We calculated the surface energy, work function, mean nearest-neighbour distance and density of states near the Fermi level of 11 films with (111) faces with PBE, running the calculations in VASP. The table gathers the results.

```
crystal	crystal structure	film	surface energy (J/m²)	work function (eV)	mean nearest-neighbour distance (Å)	DOS within 0.2 eV of the Fermi level (states/eV per atom)
Mo(111)	bcc	3.6 Å	3.0	4.08	2.50	1.9
TaAg3(111)	Cu3Au type	4.8 Å	0.8	4.18	2.71	1.3
Co(111)	fcc	6.1 Å	2.1	4.97	2.46	1.3
Ru(111)	fcc	11.0 Å	2.3	4.92	2.63	1.3
Cs2TaCl6(111)	Fm-3m	18.4 Å	0.1	3.22	2.71	1.0
K(111)	bcc	12.1 Å	0.1	2.26	4.46	0.8
ZrIr3(111)	Cu3Au type	4.6 Å	2.2	4.38	2.69	0.8
PtSn2(111)	fluorite	15.1 Å	0.5	4.04	2.80	0.5
MgCd3(111)	Cu3Au type	10.3 Å	0.4	3.92	3.14	0.4
Al2Pd(111)	antifluorite	17.2 Å	1.1	4.07	2.54	0.4
Au(111)	fcc	11.8 Å	0.7	5.22	2.94	0.3
```

A crystal with a higher surface energy will, more often than not, have a smaller mean nearest-neighbour distance. Au(111) and Cs2TaCl6(111) run against this tendency. Au(111) has the higher surface energy of the two (0.7 J/m² and 0.1 J/m²), while its mean nearest-neighbour distance is larger (2.94 Å and 2.71 Å).